**Calculated Fermi velocity and formation energy for crystals that contain nickel**

Calculations with MS2 in VASP 6.6.1 were carried out for 9 crystals that contain nickel. The table lists the resulting Fermi velocity and formation energy. Unlike the other columns, the mean atomic mass came directly from the composition.

| crystal | mean Fermi velocity (×10⁵ m/s) | formation energy (eV/atom) | mean atomic mass (u) |
|---|---|---|---|
| Al2Ni (antifluorite) | 9.2 | -0.3979 | 37.55 |
| AlNiCuAg (F-43m) | 8.7 | -0.1251 | 64.27 |
| ZnNi (P4/mmm) | 7.2 | -0.2393 | 62.04 |
| Ni2SiGe (Pmm2) | 6.1 | -0.2807 | 54.53 |
| FeNi (R-3m) | 3.7 | 0.0490 | 57.27 |
| CoNiSi (half-Heusler) | 2.8 | 0.0488 | 48.57 |
| CdNi2Ru (Heusler) | 2.6 | 0.3316 | 82.72 |
| Ni2RuGe (Heusler) | 2.2 | 0.0459 | 72.77 |
| Ni2RuPb (Heusler) | 2.0 | 0.3767 | 106.41 |

- As a rule, where the Fermi velocity was higher, the formation energy was lower.
- AlNiCuAg and Ni2SiGe went against this trend. AlNiCuAg had the higher Fermi velocity of the two (8.7 ×10⁵ m/s against 6.1 ×10⁵ m/s), yet its formation energy was higher: -0.1251 eV/atom against -0.2807 eV/atom.
- The tendency likewise did not hold for FeNi and Ni2RuGe. The Fermi velocity of FeNi was higher at 3.7 ×10⁵ m/s, compared with 2.2 ×10⁵ m/s for Ni2RuGe, while its formation energy was higher, at 0.0490 eV/atom compared with 0.0459 eV/atom.
- A mean formation energy of 0.2514 eV/atom was found for the 3 crystals that contain ruthenium, compared with -0.1575 eV/atom for the remainder.